Computed elastic constant C12 and volume per atom for crystals that contain bismuth

We calculate the elastic constant C12 and volume per atom of 13 crystals that contain bismuth with PET-OMat-S, using UPET, and collect the values in the table below.

```
crystal        structure  C12 (GPa)  volume per atom (Å³)
CuBiTe2             P3m1       24.3                 33.45
SiBi7              Pm-3m        2.2                 33.32
Na2LaBiSb         P4/nmm       18.5                 31.09
PtBi4             P4/nbm       59.1                 28.61
HfCdBi2             R-3m       53.6                 28.41
BaSrHf2Pd4Bi4        R3m       47.3                 27.19
Y2CoAgBi2            R3m       53.0                 24.79
Zn6GaBi             R-3m       45.1                 18.90
NiCuAgBi           F-43m       99.9                 17.23
LaScBi2O6             R3       92.2                 15.92
Sr2RuBiO6          Fm-3m       57.7                 14.99
LaAlBi2O6             R3      133.9                 14.76
TiRu2BiO6             R3      173.5                 12.03
```

Of all entries, CuBiTe2 reaches the largest volume per atom (33.45 Å³), while TiRu2BiO6 shows the smallest (12.03 Å³). A higher elastic constant C12 tends to go with a smaller volume per atom in this table. The tendency does not hold between PtBi4 and Zn6GaBi: the elastic constant C12 is 59.1 GPa for PtBi4 and 45.1 GPa for Zn6GaBi, but the volume per atom is 28.61 Å³ for PtBi4 and 18.90 Å³ for Zn6GaBi, so PtBi4 has the larger volume per atom. Among the 4 crystals that contain oxygen, the mean volume per atom is 14.43 Å³, against 27.00 Å³ for all other entries. Whether each of these crystals can actually be made lies outside what such calculations show, and some exist only on paper.